I ran PET-OMat-S calculations in UPET 0.3.1 for 10 crystals with the half-Heusler structure, and the table gives their lattice parameter a, maximum zone-centre phonon frequency without LO shift and transverse speed of sound.

| crystal | a (Å) | max. phonon at Γ, no LO shift (cm⁻¹) | transverse speed of sound (km/s) |
|---|---|---|---|
| PtIrSi | 5.6810 | 350 | 2.4 |
| VPtSi | 5.8232 | 278 | 1.9 |
| NiSiGe | 5.5841 | 253 | 2.2 |
| TaCoSn | 5.9631 | 246 | 2.7 |
| ScNiSb | 6.1032 | 240 | 3.2 |
| TiCoBi | 6.0323 | 229 | 2.5 |
| MgCuSb | 6.2332 | 206 | 2.5 |
| BaSrSi | 7.8390 | 167 | 1.9 |
| BaSrGe | 7.8924 | 106 | 1.6 |
| BaSrSn | 8.2485 | 97 | 1.7 |

Crystals with a larger lattice parameter a mostly have a lower maximum zone-centre phonon frequency without LO shift. An exception to this is PtIrSi. Its lattice parameter a (5.6810 Å) is larger than that of NiSiGe (5.5841 Å), yet its maximum zone-centre phonon frequency without LO shift (350 cm⁻¹) is higher than the 253 cm⁻¹ of NiSiGe.

I split the table into the 3 crystals that contain strontium and the others. The mean maximum zone-centre phonon frequency without LO shift is 123 cm⁻¹ in the first group and 257 cm⁻¹ in the second. Along BaSrSi 167 cm⁻¹, BaSrGe 106 cm⁻¹, BaSrSn 97 cm⁻¹, where one element moves down its group, the maximum zone-centre phonon frequency without LO shift falls step by step. At the top of the maximum zone-centre phonon frequency without LO shift range is PtIrSi with 350 cm⁻¹, and at the bottom is BaSrSn with 97 cm⁻¹.